## Calculated minimum optical phonon frequency, transverse speed of sound, estimated Vickers hardness and elastic constant C13 for crystals that contain phosphorus

For 16 crystals that contain phosphorus, the minimum optical phonon frequency, transverse speed of sound, estimated Vickers hardness and elastic constant C13 given here were computed with PET-OMAD-S, using UPET 0.3.1.

| crystal | min. optical phonon at Γ (cm⁻¹) | transverse speed of sound (km/s) | estimated Vickers hardness (GPa) | C13 (GPa) |
|---|---|---|---|---|
| Ga2BP3 (P3m1) | 73.5 | 3.82 | 8.7 | 50.7 |
| Al4AsP3 (R3m) | 64.4 | 3.89 | 6.2 | 43.2 |
| GaIn2AsP2 (I-4m2) | 52.8 | 2.51 | 4.7 | 50.7 |
| In5As2P3 (R3m) | 32.9 | 2.34 | 4.2 | 34.2 |
| Ga3InB2P6 (P-4m2) | 51.3 | 3.61 | 8.2 | 67.5 |
| In2BSb2P (P3m1) | 35.2 | 2.12 | 3.8 | 41.5 |
| B3P2N (P3m1) | 133.8 | 6.83 | 21.8 | 63.0 |
| AlInP2 (P3m1) | 69.6 | 3.05 | 5.2 | 40.8 |
| AlGa4P5 (I-4) | 105.5 | 3.42 | 6.7 | 59.3 |
| Si2BP (I-42d) | 196.4 | 5.57 | 12.7 | 76.3 |
| AlIn2As2P (I-4m2) | 57.6 | 2.48 | 4.4 | 48.8 |
| Al2InP2N (P3m1) | 69.1 | 3.39 | 6.4 | 54.2 |
| Al4InP5 (R3m) | 47.8 | 3.64 | 5.9 | 43.9 |
| GaIn3P4 (P-4m2) | 59.8 | 2.67 | 5.0 | 54.4 |
| AlIn4P5 (I-4m2) | 54.2 | 2.72 | 4.9 | 54.7 |
| AlGa3P4 (P-4m2) | 81.7 | 3.45 | 6.6 | 59.5 |

No crystal here exceeds Si2BP in minimum optical phonon frequency, and none falls below In5As2P3, whose value of 32.9 cm⁻¹ compares with 196.4 cm⁻¹ for Si2BP. Crystals with a higher minimum optical phonon frequency tend to have a higher estimated Vickers hardness as well, though the trend is not strict. Among the crystals that break the pattern are AlInP2 and Ga3InB2P6, where a higher minimum optical phonon frequency for AlInP2 (69.6 cm⁻¹ against 51.3 cm⁻¹) goes with a lower estimated Vickers hardness (5.2 GPa against 8.2 GPa). Taking only the 10 crystals that contain indium, the minimum optical phonon frequency averages 53.0 cm⁻¹, whereas the others average 109.2 cm⁻¹.